Band gaps of crystals of two elements

Listed are 9 crystals of two elements with their band gaps, as calculated with rSCAN in Quantum ESPRESSO 7.5. Before these calculations, the structures were relaxed with HSE06. The mean atomic mass is not a calculated result but follows from the chemical formula.

```
crystal            band gap (eV)  mean atomic mass (u)
SiC (P6_3mc)                 2.6                 20.05
ZnO (wurtzite)               1.3                 40.69
YN (rock salt)               0.6                 51.46
SrO (CsCl type)              3.3                 51.81
SrO (zinc blende)            2.8                 51.81
SrO (rock salt)              3.8                 51.81
RuSi (P2_13)                 0.3                 64.58
HfO2 (P4_2/nmc)              4.8                 70.16
CdS (wurtzite)               1.4                 72.23
```

- No consistent connection between band gap and mean atomic mass appears in the table.
- Among these crystals the band gap is largest for HfO2 (4.8 eV) and smallest for RuSi (0.3 eV).
- The 5 crystals that contain oxygen have a mean band gap of 3.2 eV, the others one of 1.2 eV.